Here are 8 crystals that contain chromium with their bulk modulus, maximum atomic spin moment and shear modulus, all calculated with PBEsol in VASP 6.6.1.

```
crystal    structure  bulk modulus (GPa)  max. spin moment of an atom (μB)  shear modulus (GPa)
Li3CrS4        P-43m               12.51                             0.979                 5.19
Cs2CrF6        Fm-3m               18.13                             1.892                 5.66
CsRbKCrF6      F-43m               40.67                             2.791                17.60
CsCrS2          R-3m               60.50                             2.924                36.20
NaCrS2         P-3m1               65.51                             2.879                38.46
Cr3GaP         Pm-3m              114.63                             1.999                43.71
CrSnO4          Cmmm              211.62                             2.046                95.56
NbCrC2        P4/mmm              276.30                             1.766               179.96
```

- The order by bulk modulus and the order by shear modulus are identical for every crystal in the table.
- Of the crystals in the table, 3 contain caesium. Their mean bulk modulus is 39.77 GPa, against 136.11 GPa for the others.
- NbCrC2 has the highest bulk modulus in the table, 276.30 GPa, and Li3CrS4 the lowest, 12.51 GPa.